**Distance to the site's neighbours, maximum gap near the Fermi level and change in volume per atom across a set of magnesium-doped crystals**

The table gives calculated values of the distance to the site's neighbours, maximum gap near the Fermi level and change in volume per atom for 7 magnesium-doped crystals. The calculations were done in CP2K with LDA.

| crystal | crystal structure | defect | mean distance to neighbours (Å) | max. gap near the Fermi level (eV) | change in volume (%) |
|---|---|---|---|---|---|
| Al6As5P | Pm | Mg-doped, cell of 24 atoms | 2.522 | 1.4 | 1.47 |
| MoSe2 | P6_3/mmc | Mg-doped, cell of 24 atoms | 2.593 | 0.3 | 1.32 |
| GaAlP2 | P-4m2 | Mg-doped, cell of 32 atoms | 2.473 | 1.5 | 1.14 |
| GaP | zinc blende | Mg-doped, cell of 32 atoms | 2.457 | 1.5 | 1.08 |
| ZnTe | wurtzite | Mg-doped, cell of 36 atoms | 2.738 | 1.4 | 1.07 |
| GaN | Cmc2_1 | Mg-doped, +1.2% biaxial strain in the (11-20) plane, cell of 32 atoms | 2.044 | 2.0 | 0.24 |
| Al2CdSe4 | I-4 | Mg-doped, cell of 35 atoms | 2.561 | 2.0 | 0.09 |

The maximum gap near the Fermi level and the change in volume per atom tend to move in opposite directions, so a larger maximum gap near the Fermi level usually comes with a smaller change in volume per atom. An exception is Mg-doped GaAlP2: its maximum gap near the Fermi level is larger than that of Mg-doped ZnTe (1.5 eV against 1.4 eV), yet its change in volume per atom is larger (1.14 % against 1.07 %).